The table lists 17 point defects in crystals that contain vanadium together with their change in volume per atom, distance to the site's neighbours and density of states near the Fermi level. All values were calculated with r2SCAN in the unnamed code.

| crystal | crystal structure | defect | change in volume (%) | mean distance to neighbours (Å) | DOS within 0.4 eV of the Fermi level (states/eV per atom) |
|---|---|---|---|---|---|
| V5Mo | P-3m1 | Nb-doped, cell of 36 atoms | 1.0 | 2.65 | 1.3 |
| TaV2 | cubic Laves | W-doped, cell of 24 atoms | -0.8 | 2.96 | 1.3 |
| V3Sn | Pm-3n | 16.7% Mo | 1.5 | 2.88 | 1.1 |
| V3Pt | Pm-3n | 8.33% Hf | 3.6 | 2.86 | 1.1 |
| V3Si | Pm-3n | 16.7% Cr | -2.4 | 2.69 | 1.1 |
| VPt3 | I4/mmm | 6.67% Au | 0.8 | 2.79 | 0.8 |
| V3Ir | Pm-3n | 12.5% Pt | 0.2 | 2.68 | 0.8 |
| V3Cu2 | I4/mmm | Pd-doped, cell of 25 atoms | 1.1 | 2.74 | 0.8 |
| Ti6TaVC4 | Cm | Hf-doped, cell of 24 atoms | 1.7 | 2.23 | 0.6 |
| V2CoNiSi2 | P-4m2 | Cr-doped, cell of 24 atoms | 0.1 | 2.59 | 0.5 |
| VC | rock salt | 25% Ti | 3.2 | 2.09 | 0.5 |
| Nb4V2C3 | C2/m | 12.5% W | 0.4 | 2.12 | 0.5 |
| VW2N3 | Amm2 | 10% Sn | 2.1 | 2.31 | 0.5 |
| V2O3 | R-3c | 6.25% Mn | 0.1 | 2.11 | 0.5 |
| Ta2VC3 | Immm | Ti-doped, cell of 30 atoms | -0.6 | 2.18 | 0.4 |
| VO2 | P4_2/mnm | Si-doped, cell of 24 atoms | 5.4 | 1.77 | 0.4 |
| Ta3V3B4 | P2/m | 12.5% N | -0.9 | 2.17 | 0.3 |

The distance to the site's neighbours does not follow the change in volume per atom in any obvious way. Neither one rises or falls with the other across the table. Si-doped VO2 has the largest change in volume per atom in the table, 5.4 %. At the other end, V3Si with 16.7% Cr has the smallest change in volume per atom, -2.4 %.